Listed here are 8 crystals of space group R3c that contain oxygen together with their lattice parameter c and formation energy. All values were obtained from vdW-DF-C09 calculations carried out in SIESTA 5.4.2.

| crystal | c (Å) | formation energy (eV/atom) |
|---|---|---|
| LuAlO3 | 12.6254 | -3.56 |
| LiTaO3 | 13.7415 | -2.94 |
| ScBiO3 | 14.2329 | -2.64 |
| LaBiO3 | 14.9162 | -2.50 |
| AlBiO3 | 13.1367 | -2.35 |
| TaAgO3 | 13.7559 | -2.22 |
| BiFeO3 | 13.5208 | -1.46 |
| RuBiO3 | 12.4925 | -1.19 |

Knowing the lattice parameter c of a crystal in this table gives little indication of its formation energy. Values of the lattice parameter c extend from 14.9162 Å in the case of LaBiO3 to 12.4925 Å in the case of RuBiO3.